We calculated the work function, mean nearest-neighbour distance and surface energy of 11 films with (110) faces with PBEsol, using VASP 6.6.1, and collected the results in the table.

```
crystal         crystal structure    film  work function (eV)  mean nearest-neighbour distance (Å)  surface energy (J/m²)
Al4CuPt(110)                 Cmme   4.4 Å                4.45                                 2.52                   1.30
Al(110)                       fcc  12.8 Å                4.21                                 2.81                   1.15
AlFe3(110)                  Fm-3m   4.0 Å                4.76                                 2.38                   2.43
TiAlNi2(110)              Heusler   6.2 Å                4.25                                 2.44                   2.02
Ti2TaWN2(110)                P4mm   8.6 Å                3.84                                 2.06                   1.60
HfCoIrSi2(110)               Cmme   7.1 Å                4.78                                 2.33                   2.27
TiAl(110)                  P4/mmm   9.9 Å                4.10                                 2.76                   1.80
Pd(110)                       fcc   6.9 Å                4.84                                 2.66                   1.97
LiSc2Pt(110)              Heusler   6.9 Å                3.54                                 2.77                   1.39
LaSe(110)               rock salt  12.8 Å                2.45                                 2.96                   0.98
MnFeNiPd(110)                P4mm   3.8 Å                4.64                                 2.42                   2.08
```

Among these crystals, Ti2TaWN2(110) has the smallest mean nearest-neighbour distance (2.06 Å) and LaSe(110) the largest (2.96 Å). Compare the surface energy and mean nearest-neighbour distance columns: a higher surface energy tends to go with a smaller mean nearest-neighbour distance. One pair that goes against it is TiAlNi2(110) (surface energy 2.02 J/m², mean nearest-neighbour distance 2.44 Å) and Ti2TaWN2(110) (surface energy 1.60 J/m², mean nearest-neighbour distance 2.06 Å). TiAlNi2(110) has the higher surface energy, yet its mean nearest-neighbour distance is larger.